For 10 crystals with the cubic perovskite structure, the lattice parameter a and band gap were calculated with r2SCAN, using VASP. The results are given in the following table.

```
crystal	a (Å)	band gap (eV)
CsCaCl3	5.4136	6.2
LiCdCl3	5.1660	2.6
CsCdCl3	5.2595	2.5
HfSnO3	4.1062	2.1
CsNbO3	4.1229	1.7
LaAlS3	4.6597	0.3
ScTiO3	3.8167	0.0
BaGeO3	3.9206	0.0
CaFeH3	3.4983	0.0
AuHgH3	3.8752	0.0
```

The 3 crystals that contain chlorine had a mean band gap of 3.8 eV, against 0.6 eV for the others. Crystals with a larger band gap generally also had a larger lattice parameter a. An exception to this tendency was HfSnO3: its band gap was larger than that of LaAlS3 (2.1 eV against 0.3 eV), yet its lattice parameter a was smaller (4.1062 Å against 4.6597 Å).